The band gap, formation energy, density and mean nearest-neighbour distance of 15 crystals of three elements were computed with optB88-vdW in SIESTA. The table collects the results.

```json
[
  {"crystal": "Mg6Se5S", "structure": "R3", "band gap (eV)": 2.77, "formation energy (eV/atom)": -1.4505, "density (g/cm³)": 3.0, "mean nearest-neighbour distance (Å)": 2.55},
  {"crystal": "Y2Si2O7", "structure": "C2/m", "band gap (eV)": 4.79, "formation energy (eV/atom)": -3.4596, "density (g/cm³)": 4.0, "mean nearest-neighbour distance (Å)": 1.76},
  {"crystal": "Li2AgI3", "structure": "Cmc2_1", "band gap (eV)": 3.15, "formation energy (eV/atom)": -1.2273, "density (g/cm³)": 4.1, "mean nearest-neighbour distance (Å)": 2.79},
  {"crystal": "Ga4As3P", "structure": "Amm2", "band gap (eV)": 0.24, "formation energy (eV/atom)": -0.3632, "density (g/cm³)": 4.7, "mean nearest-neighbour distance (Å)": 2.46},
  {"crystal": "HfSnS4", "structure": "P2/m", "band gap (eV)": 0.00, "formation energy (eV/atom)": -1.2381, "density (g/cm³)": 5.1, "mean nearest-neighbour distance (Å)": 2.58},
  {"crystal": "ZrGeO4", "structure": "I4_1/a", "band gap (eV)": 3.52, "formation energy (eV/atom)": -2.7892, "density (g/cm³)": 5.8, "mean nearest-neighbour distance (Å)": 1.87},
  {"crystal": "Y3Zn2Tl", "structure": "P-3m1", "band gap (eV)": 0.00, "formation energy (eV/atom)": -0.3782, "density (g/cm³)": 6.9, "mean nearest-neighbour distance (Å)": 3.07},
  {"crystal": "IrMoO5", "structure": "Pmma", "band gap (eV)": 0.00, "formation energy (eV/atom)": -1.5788, "density (g/cm³)": 7.5, "mean nearest-neighbour distance (Å)": 1.92},
  {"crystal": "TiCo2Ni", "structure": "P4/mmm", "band gap (eV)": 0.00, "formation energy (eV/atom)": -0.3755, "density (g/cm³)": 8.1, "mean nearest-neighbour distance (Å)": 2.54},
  {"crystal": "Hf3Ge3N8", "structure": "Imm2", "band gap (eV)": 0.55, "formation energy (eV/atom)": -0.9707, "density (g/cm³)": 8.3, "mean nearest-neighbour distance (Å)": 2.01},
  {"crystal": "AlCu6Pb", "structure": "Pmm2", "band gap (eV)": 0.00, "formation energy (eV/atom)": 0.0424, "density (g/cm³)": 9.0, "mean nearest-neighbour distance (Å)": 2.57},
  {"crystal": "InAg9Bi2", "structure": "P-6m2", "band gap (eV)": 0.00, "formation energy (eV/atom)": 0.1623, "density (g/cm³)": 9.9, "mean nearest-neighbour distance (Å)": 2.94},
  {"crystal": "ZrHf2C3", "structure": "I4/mmm", "band gap (eV)": 0.00, "formation energy (eV/atom)": -1.1093, "density (g/cm³)": 10.5, "mean nearest-neighbour distance (Å)": 2.33},
  {"crystal": "Hf2GaC", "structure": "P6_3/mmc", "band gap (eV)": 0.00, "formation energy (eV/atom)": -0.8435, "density (g/cm³)": 11.1, "mean nearest-neighbour distance (Å)": 2.44},
  {"crystal": "TaNbIr2", "structure": "P4/mmm", "band gap (eV)": 0.00, "formation energy (eV/atom)": -0.5914, "density (g/cm³)": 17.0, "mean nearest-neighbour distance (Å)": 2.80}
]
```

TaNbIr2 has the highest density, at 17.0 g/cm³, and Mg6Se5S the lowest, at 3.0 g/cm³. The band gap tends to fall as the density rises. An exception is Hf3Ge3N8. Its density is higher than that of HfSnS4 (8.3 g/cm³ against 5.1 g/cm³), but its band gap is larger: 0.55 eV against 0.00 eV.